Crystals that contain fluorine and their calculated minimum direct gaps

For 10 crystals that contain fluorine, I calculated the minimum direct gaps with r2SCAN, using VASP. The values are collected below. The geometries used here come from an earlier relaxation with PBE. The mean atomic mass follows from the formula alone and was not calculated.

```
crystal            structure  mean atomic mass (u)  minimum direct gap (eV)
Cs2Au2Br5F              Fmm2                   108                     1.12
Cd3Br4F2              I4/mmm                    77                     2.37
ZnCdPt2F12               P-1                    50                     2.49
MgHgF4                  Cmmm                    50                     2.88
CsPbF3      cubic perovskite                    79                     3.38
Mg3Br4F2              I4/mmm                    48                     3.93
Ca3Br4F2              I4/mmm                    53                     4.64
KCaCO3F                P-6m2                    23                     4.88
CaMgF4                Pmn2_1                    23                     7.16
CaF2                  rutile                    26                     7.39
```

- The minimum direct gap ranges from 1.12 eV for Cs2Au2Br5F to 7.39 eV for CaF2.
- Crystals with a larger minimum direct gap tend to have a lower mean atomic mass, although the trend is not strict.
- This does not hold for CsPbF3 and ZnCdPt2F12. Although the minimum direct gap of CsPbF3 is larger (3.38 eV compared with 2.49 eV), its mean atomic mass is higher (79 u compared with 50 u).
- A mean minimum direct gap of 6.02 eV is found for the 4 crystals that contain calcium, compared with 2.70 eV for the remainder.